**The electron affinity and minimum direct gap of films that contain tin**

With rSCAN in VASP 6.6.1, the electron affinity and minimum direct gap were calculated for 10 films that contain tin, and the table collects the results. All structures used here had previously been relaxed with r2SCAN.

```
crystal           crystal structure             film  electron affinity (eV)  minimum direct gap (eV)
ZrSnS4(110)                    Imma           10.3 Å                    5.14                     1.36
MgSnAs2(110)                  I-42d           10.8 Å                    4.40                     1.20
Si2SnN4(010)                 P2_1/m            7.6 Å                    5.54                     0.29
Rb2SnBr6(111)                 Fm-3m           18.4 Å                    4.90                     1.76
SnPb4TeS4(11-20)                R3m            4.2 Å                    3.19                     1.57
SrSnS2(010)                  P2_1/c           17.5 Å                    2.25                     1.94
Si3Sn(010)                     Fmm2  4.8 Å, H-capped                    3.90                     2.11
SnO2(001)                      Pbcn           10.5 Å                    6.52                     1.09
HfSnO4(100)                    Cmmm           13.4 Å                    5.91                     2.06
SnPb4Te5(11-20)                R-3m            9.1 Å                    3.86                     1.07
```

Of the crystals listed, Si3Sn(010) has the largest minimum direct gap, at 2.11 eV, and Si2SnN4(010) the smallest minimum direct gap, at 0.29 eV. The values of electron affinity and minimum direct gap in the table appear unrelated. The electron affinity hardly separates Si3Sn(010) from SnPb4Te5(11-20), at 3.90 eV and 3.86 eV, while the minimum direct gap does, at 2.11 eV and 1.07 eV.